For 6 point defects in crystals that contain nitrogen, the distance to the site's neighbours and change in volume per atom were calculated with HSE03, using the unnamed plane-wave code, and are collected in the table below.

```
crystal  crystal structure                      defect  mean distance to neighbours (Å)  change in volume (%)
Sc3GeN2           P6_3/mmc  As-doped, cell of 36 atoms                            2.501                  3.93
MgSiN2              Pna2_1  Sb-doped, cell of 32 atoms                            2.398                  3.58
Hf5N4                 R-3m  Ta-doped, cell of 36 atoms                            2.273                 -0.53
TiN              rock salt                    12.5% Pd                            2.261                  3.49
MoN                 P6_3mc  As-doped, cell of 48 atoms                            2.224                  0.85
GaN               wurtzite   V-doped, cell of 48 atoms                            1.978                  0.34
```

There is a general trend in the table. When the change in volume per atom is larger, the distance to the site's neighbours is in most cases larger as well. The trend does not hold for As-doped MoN and Ta-doped Hf5N4. Although As-doped MoN has the larger change in volume per atom, 0.85 % compared with -0.53 %, its distance to the site's neighbours of 2.224 Å is smaller than that of Ta-doped Hf5N4, 2.273 Å. No crystal in the table has a change in volume per atom above that of As-doped Sc3GeN2, which is 3.93 %, and none has one below that of Ta-doped Hf5N4, which is -0.53 %.